We list 8 crystals of space group P3m1 in the table below. Each row shows the elastic constant C13, density and elastic constant C44 of one crystal. These values were computed with PET-OMat-S in UPET 0.3.1.

```
crystal,C13 (GPa),density (g/cm³),C44 (GPa)
ZrHf2TiC2N2,102,9.69,96.5
Zn5CoO6,93,5.38,37.2
GaInP2,30,4.33,31.7
MnZn3Cd2O6,83,5.58,27.1
CoNiRu,95,10.07,99.9
NiCuSn,94,8.34,15.7
Ti3Ta5C4,113,11.23,15.1
AlGaIn4N6,79,6.14,57.2
```

The density ranges from 4.33 g/cm³ for GaInP2 to 11.23 g/cm³ for Ti3Ta5C4. In most cases, the crystal with the higher elastic constant C13 also has the higher density. Compare Zn5CoO6 with AlGaIn4N6. The elastic constant C13 is higher for Zn5CoO6 (93 GPa against 79 GPa). The density is lower for Zn5CoO6 (5.38 g/cm³ against 6.14 g/cm³). This runs against the tendency.

These results say nothing about whether each crystal can be made. Some are known only from calculations.